The volume per atom, density and minimum direct gap in this table rest on calculations with PBEsol in Quantum ESPRESSO and cover 8 crystals that contain aluminium. Unlike the other columns, the mean atomic mass follows directly from the formula, not from the calculations.

```
crystal     structure  volume per atom (Å³)  density (g/cm³)  minimum direct gap (eV)  mean atomic mass (u)
Y3Al2InN6          Cm                 14.28            5.035                      1.4                  43.3
Al4SbAs3         P3m1                 24.36            3.872                      0.6                  56.8
Al3InN4            Pm                 11.60            4.505                      2.1                  31.5
AlGa2InP4        P3m1                 21.43            3.925                      0.8                  50.6
Sc3AlN4          R-3m                 10.44            4.333                      1.4                  27.2
Al3As2P        P6_3mc                 22.04            3.287                      1.8                  43.6
Al2O3            Ia-3                  8.86            3.821                      5.3                  20.4
Al2Ga2Sb3P      P-4m2                 26.52            4.616                      0.6                  73.7
```

The table shows a tendency for the mean atomic mass to be lower when the minimum direct gap is larger. Compared with Sc3AlN4, Al3As2P has a larger minimum direct gap (1.8 eV against 1.4 eV) and still a mean atomic mass that is higher (43.6 u against 27.2 u).